What we had here were 18 crystals of space group C2/m, and for each of them we calculated the formation energy, mean nearest-neighbour distance and minimum direct gap with r2SCAN, using VASP.

```
crystal     formation energy (eV/atom)  mean nearest-neighbour distance (Å)  minimum direct gap (eV)
LuYSi2O7                       -3.5385                                1.737                     5.34
Al3InO6                        -2.8766                                1.827                     4.15
SiGeSn2O8                      -2.0577                                1.857                     2.27
Y3Al4N7                        -1.5063                                2.058                     2.22
Sc2AlInN4                      -1.3569                                2.164                     2.21
AlGa2Cu3O6                     -1.7978                                1.885                     1.66
Li2ScSbS4                      -1.3901                                2.633                     1.60
AlGa2Ag3O6                     -1.7080                                1.980                     1.52
NaAu3S2                        -0.3125                                2.412                     1.51
YScGaN3                        -1.3795                                2.111                     1.50
Sr2CuAuO4                      -1.7874                                2.094                     1.36
In6Br5Cl                       -0.8172                                3.370                     1.32
LiCu7O4                        -0.6869                                1.832                     1.11
NaPSe2                         -0.5800                                2.443                     0.88
Pb2SeS                         -0.6738                                3.018                     0.70
Ge6Te3Se2S                     -0.0501                                2.821                     0.30
AgPSe2                         -0.0516                                2.382                     0.30
Ge3Te2Se                       -0.0335                                2.884                     0.25
```

On the whole, formation energy and mean nearest-neighbour distance moved together here. Where the formation energy was higher, the mean nearest-neighbour distance was mostly larger. Take LiCu7O4 and Sr2CuAuO4. LiCu7O4 had a higher formation energy (-0.6869 eV/atom vs. -1.7874 eV/atom) but a smaller mean nearest-neighbour distance (1.832 Å vs. 2.094 Å), which went against the trend. We saw the same thing again with AgPSe2 and In6Br5Cl. Of the two, AgPSe2 had the higher formation energy (-0.0516 eV/atom versus -0.8172 eV/atom), and still it had the smaller mean nearest-neighbour distance, 2.382 Å versus 3.370 Å. LiCu7O4 had a formation energy of -0.6869 eV/atom and Pb2SeS one of -0.6738 eV/atom, nearly equal, yet the mean nearest-neighbour distance of LiCu7O4 was 1.832 Å and that of Pb2SeS was 3.018 Å. Of all the crystals, In6Br5Cl had the largest mean nearest-neighbour distance, 3.370 Å, and LuYSi2O7 had the smallest mean nearest-neighbour distance, 1.737 Å.